# Crystals that contain selenium compared by elastic constants C44

Here we compare elastic constants C44 for 9 crystals that contain selenium. The values come from calculations with r2SCAN+D3(BJ), run in the unnamed plane-wave code. The formula fixes the mean atomic mass. It is not an output of the calculations.

```
crystal           mean atomic mass (u)  C44 (GPa)
BiSbTeSe2 (R3m)                  123.3         19
WMoSe4 (P-6m2)                    99.3         17
In4TeSeS2 (P3m1)                  91.2         10
WMoSe2S2 (P-6m2)                  83.6         17
CdPSe3 (R-3)                      76.1          9
NiSe2 (P6_3mc)                    72.2          8
GeSnSe2S2 (P3m1)                  68.9          9
Ga4Se3S (P3m1)                    68.5          9
Se2C (rutile)                     56.7          4
```

As a rule, a higher elastic constant C44 goes with a higher mean atomic mass. Some crystals may not follow it. One exception is Ga4Se3S compared with NiSe2. The elastic constant C44 of Ga4Se3S is higher (9 GPa against 8 GPa). Its mean atomic mass, 68.5 u, is still lower than the 72.2 u of NiSe2.

Whether each crystal can be made is a separate question. Calculations like these leave it open. Some of the crystals exist only on paper.